### Crystals of space group Cmmm: formation energy and maximum atomic spin moment

I used VASP with PBEsol to calculate the formation energy and maximum atomic spin moment of 10 crystals of space group Cmmm, and the table lists the results. The mean atomic mass is fixed by the formula of each crystal and is therefore not a calculated result.

| crystal | formation energy (eV/atom) | mean atomic mass (u) | max. spin moment of an atom (μB) |
|---|---|---|---|
| Fe4Co3Pt | −0.006 | 74.41 | 2.693 |
| Ba2FeSnO6 | −2.133 | 54.52 | 3.214 |
| Mn3Co2RuGe6 | −0.180 | 68.29 | 1.808 |
| Fe2SeO | −0.510 | 51.66 | 2.763 |
| V3PbO8 | −2.048 | 40.67 | 0.822 |
| VAlSe2O2 | −1.385 | 44.64 | 1.461 |
| SrYCoO4 | −2.520 | 42.78 | 0.261 |
| NaCoF4 | −2.100 | 26.32 | 3.083 |
| VCr2O6 | −2.166 | 27.88 | 2.250 |
| Mn3CoIr2Ge6 | −0.152 | 87.00 | 1.906 |

The maximum atomic spin moment ranges from 0.261 μB for SrYCoO4 to 3.214 μB for Ba2FeSnO6. I find no clear connection between the formation energy and the maximum atomic spin moment of these crystals. The 3 crystals that contain iron have a mean maximum atomic spin moment of 2.890 μB, and the others one of 1.656 μB.